Calculated maximum zone-centre phonon frequency without LO shift, formation energy and bulk modulus of 7 crystals that contain bismuth (PBEsol, VASP 6.6.1).

```
crystal         structure  max. phonon at Γ, no LO shift (cm⁻¹)  formation energy (eV/atom)  bulk modulus (GPa)
CaPbBi2            P4/mmm                                   147                     -0.4253                47.5
Mg2CdBi2            P-3m1                                   202                     -0.0767                41.2
LiBi               P4/mmm                                   269                     -0.4024                39.3
K2Be2BiAs           P-6m2                                   559                     -0.1657                34.2
Al2In2BiAs3          Amm2                                   336                     -0.1649                55.2
BaSrBi               Imm2                                   110                     -0.7982                25.9
CaAuBi       half-Heusler                                   178                     -0.7394                59.4
```

Mg2CdBi2 has the highest formation energy (-0.0767 eV/atom), BaSrBi the lowest formation energy (-0.7982 eV/atom). Crystals with a higher maximum zone-centre phonon frequency without LO shift mostly have a higher formation energy. Compared with Mg2CdBi2, K2Be2BiAs has the higher maximum zone-centre phonon frequency without LO shift (559 cm⁻¹ against 202 cm⁻¹), yet its formation energy of -0.1657 eV/atom is lower than the -0.0767 eV/atom of Mg2CdBi2.